A table of Fermi velocity and density of states near the Fermi level for crystals that contain indium

For this table we took 12 crystals that contain indium and ran WC calculations in FLEUR to get their Fermi velocity and density of states near the Fermi level. Before any of this, the crystal structures had been relaxed with PBE. We did not compute the mean atomic mass. We just read it off the chemical formula.

```
crystal             mean Fermi velocity (×10⁵ m/s)  mean atomic mass (u)  DOS within 0.2 eV of the Fermi level (states/eV per atom)
InSn (P4/mmm)                               10.853                   117                                                      0.501
In2F (CdI2 type)                             9.650                    83                                                      0.315
InTlSeS (P4/mmm)                             7.252                   108                                                      0.499
InAuTe2 (R3m)                                4.079                   142                                                      0.243
InCuO2 (P4mm)                                4.982                    53                                                      0.353
InPt3 (Cu3Au type)                           3.750                   175                                                      0.784
InAgPCl (P-6m2)                              5.090                    72                                                      0.548
GaInAsN (P3m1)                               4.045                    68                                                      0.318
In2NiSn (P3m1)                               6.876                   102                                                      0.534
Sr2NdIn (Heusler)                            0.531                   109                                                      5.036
InSb (Pmmn)                                  8.125                   118                                                      0.616
InSn (Cmme)                                 10.099                   117                                                      0.470
```

The highest Fermi velocity in the table belonged to InSn (P4/mmm) (10.853 ×10⁵ m/s), and the lowest Fermi velocity belonged to Sr2NdIn (0.531 ×10⁵ m/s). Between density of states near the Fermi level and Fermi velocity we found no clear relation in this table. We grouped together the 3 crystals that contain tin. Their Fermi velocity averaged 9.276 ×10⁵ m/s, while the other crystals averaged 5.278 ×10⁵ m/s. We should keep in mind that calculations of this kind do not settle whether all of these crystals can be made. Some are known only on paper.